Results on mean nearest-neighbour distance, surface energy and ionisation energy for films with (11-20) faces that contain selenium

Below are the mean nearest-neighbour distance, surface energy and ionisation energy of 9 films with (11-20) faces that contain selenium. All values come from PBE calculations run in the unnamed code.

| crystal | crystal structure | film | mean nearest-neighbour distance (Å) | surface energy (J/m²) | ionisation energy (eV) |
|---|---|---|---|---|---|
| CdSnTeSe(11-20) | R3m | 6.5 Å | 2.76 | 0.1 | 4.92 |
| Cd5Te4Se(11-20) | R3m | 9.2 Å | 2.76 | 0.2 | 5.39 |
| CdHgTeSe(11-20) | P3m1 | 9.1 Å | 2.69 | 0.1 | 5.39 |
| ScSb3Te2Se(11-20) | R3m | 8.3 Å | 2.78 | −0.1 | 4.23 |
| Mg3HgSeS3(11-20) | P3m1 | 8.3 Å | 2.44 | 0.4 | 6.07 |
| ZnHg2SeS2(11-20) | P3m1 | 6.2 Å | 2.45 | 0.2 | 5.68 |
| MgZnSe2(11-20) | P3m1 | 6.2 Å | 2.46 | 0.3 | 5.96 |
| Zn3CdSe2S2(11-20) | P3m1 | 4.0 Å | 2.35 | 0.2 | 6.01 |
| Cd2TeSe(11-20) | R3m | 6.8 Å | 2.68 | 0.2 | 5.45 |

Among these crystals, ScSb3Te2Se(11-20) has the largest mean nearest-neighbour distance (2.78 Å) and Zn3CdSe2S2(11-20) the smallest (2.35 Å). With some exceptions, the crystals whose mean nearest-neighbour distance is larger show a lower ionisation energy. For Mg3HgSeS3(11-20) and Zn3CdSe2S2(11-20), things go the other way: Mg3HgSeS3(11-20) leads in mean nearest-neighbour distance with 2.44 Å against 2.35 Å, but its ionisation energy is higher, at 6.07 eV compared with 6.01 eV.